Listed below are the maximum zone-centre phonon frequency without LO shift, formation energy, minimum optical phonon frequency and density of 8 crystals of space group I4/mcm. The values were calculated with VASP at the r2SCAN level.

```
crystal	max. phonon at Γ, no LO shift (cm⁻¹)	formation energy (eV/atom)	min. optical phonon at Γ (cm⁻¹)	density (g/cm³)
Th2Pd	135	-0.534	61.5	11.8
InTlTe2	186	-0.492	15.5	7.0
Zr2Ni	209	-0.318	123.7	7.3
Th2In	159	-0.291	54.8	10.4
Al2Cu	334	-0.160	148.8	4.5
Th2Ag	152	-0.079	51.6	11.3
Mn2P	498	-0.007	182.2	7.4
Zr2Fe	253	0.027	77.4	7.1
```

The densities range from 4.5 g/cm³ for Al2Cu to 11.8 g/cm³ for Th2Pd. Crystals with a higher density tend to show a lower maximum zone-centre phonon frequency without LO shift. An exception is provided by Mn2P and InTlTe2: Mn2P has the higher density (7.4 g/cm³ against 7.0 g/cm³), yet its maximum zone-centre phonon frequency without LO shift is higher (498 cm⁻¹ against 186 cm⁻¹). Similar densities are obtained for Zr2Ni and Mn2P (7.3 g/cm³ against 7.4 g/cm³), whereas their maximum zone-centre phonon frequencies without LO shift are clearly distinct (209 cm⁻¹ against 498 cm⁻¹). Averaged over the 3 crystals that contain thorium, the density amounts to 11.2 g/cm³. The average over the rest of the table is 6.7 g/cm³.